This table contains 9 crystals that contain beryllium together with their mean nearest-neighbour distance and elastic constant C12. None of the values were taken from elsewhere, since I calculated all of them with PET-MAD-S 1.6+D3(BJ) in UPET 0.3.1.

| crystal | structure | mean nearest-neighbour distance (Å) | C12 (GPa) |
|---|---|---|---|
| Be3CdSeS3 | P3m1 | 2.1402 | 48.74 |
| BeCdSeS | P3m1 | 2.2866 | 44.00 |
| Zn3Be2SeS4 | R3m | 2.1983 | 56.15 |
| Be2GaCuS4 | I-42m | 2.1593 | 68.15 |
| Zn2BeHg2Te5 | R3m | 2.6277 | 30.29 |
| BeCdSeS | R3m | 2.2286 | 40.06 |
| MgBeHgS3 | P3m1 | 2.2914 | 47.78 |
| Zn3BeS4 | P3m1 | 2.2347 | 59.36 |
| BeTe | wurtzite | 2.4351 | 35.02 |

Of all the crystals in the table, Zn2BeHg2Te5 has the largest mean nearest-neighbour distance (2.6277 Å) and Be3CdSeS3 the smallest (2.1402 Å). In general I found that a larger mean nearest-neighbour distance goes together with a lower elastic constant C12, but not in every case. For MgBeHgS3 and BeCdSeS (R3m), the relation is reversed. The mean nearest-neighbour distance of MgBeHgS3 is larger (2.2914 Å against 2.2286 Å), but its elastic constant C12 is higher (47.78 GPa against 40.06 GPa). Not all of these crystals are necessarily possible to make, and calculations like mine cannot show which are. Some exist only on paper.